Calculated effective electron mass, band gap and elastic constant C13 for 9 crystals of three elements are tabulated here. Method: r2SCAN, program: VASP.

```
crystal   structure  electron mass (mₑ)  band gap (eV)  C13 (GPa)
ScAl2N3       I-4m2                 0.5           2.85     152.36
ScAgO2         R-3m                 0.6           2.52      83.92
Al4AsP3       I-42m                 0.3           1.75      64.53
B3P2N          P3m1                 0.4           1.11      59.03
Ga4AsP3       I-42m                 0.4           1.70      58.58
ScCuSe2        R-3m                 0.7           1.20      45.71
Cd4Te3Se      P-4m2                 0.1           1.02      36.94
CaAs2C         R-3m                 0.9           0.76      25.85
Cu2HgI4       I-42m                 0.2           0.88      15.53
```

The elastic constant C13 is highest for ScAl2N3 and lowest for Cu2HgI4, at 152.36 GPa and 15.53 GPa. As a rule, though not without exceptions, a crystal with a higher elastic constant C13 also has a larger band gap. The comparison between B3P2N and Ga4AsP3 breaks the pattern. The elastic constant C13 is 59.03 GPa for B3P2N and 58.58 GPa for Ga4AsP3, but the band gap of B3P2N, 1.11 eV, is smaller than the 1.70 eV found for Ga4AsP3. The mean elastic constant C13 is 94.00 GPa among the 3 crystals that contain scandium and 43.41 GPa among the rest.